# Calculated mean nearest-neighbour distance, density and formation energy of crystals that contain hafnium

The table lists the mean nearest-neighbour distance, density and formation energy of 14 crystals that contain hafnium, calculated with MACE-MPA-0 in MACE.

```
crystal     structure  mean nearest-neighbour distance (Å)  density (g/cm³)  formation energy (eV/atom)
Hf2ZnSi        P4/mmm                               2.8409             10.6                     -0.3348
Zr3HfAl12        Amm2                               2.8186              4.7                     -0.4536
Hf2Si          I4/mcm                               2.7367             11.4                     -0.7421
HfSn3Se4S4        R3m                               2.6308              5.2                     -0.6199
HfTiSe4         P-4m2                               2.6009              6.6                     -0.8602
Zr3HfS8         P-43m                               2.5368              4.7                     -1.3136
ScHf4AlN2       P-6m2                               2.4493             10.2                     -1.0157
Sr2HfNbO6      P4/mmm                               2.2230              6.5                     -3.1944
Zr2HfO6        I4/mmm                               2.2167              7.5                     -3.5206
HfTiSnPbO6      F-43m                               2.1635              8.1                     -2.5186
Hf2NbCr2N5        R3m                               2.1570             10.0                     -1.0878
BaY2HfO6          R32                               2.1352              6.2                     -3.2473
HfGeSn2O8        Cmm2                               1.9898              7.2                     -2.2405
HfCdB2O6          R-3                               1.5553              6.0                     -2.6920
```

The formation energy mostly follows the mean nearest-neighbour distance: crystals with a larger mean nearest-neighbour distance generally show a higher formation energy. Not every pair follows the tendency. Zr2HfO6 has the larger mean nearest-neighbour distance (2.2167 Å, compared with 1.9898 Å for HfGeSn2O8), yet its formation energy is lower (-3.5206 eV/atom, compared with -2.2405 eV/atom). With -0.3348 eV/atom, the formation energy of Hf2ZnSi is the highest in the table. The formation energy of Zr2HfO6, -3.5206 eV/atom, is the lowest. HfTiSnPbO6 and Hf2NbCr2N5 almost share a mean nearest-neighbour distance (2.1635 Å, 2.1570 Å), while their formation energy values, -2.5186 eV/atom and -1.0878 eV/atom, lie clearly apart. The calculations say nothing about whether all of these crystals can be made. Some of them have so far only been described on paper.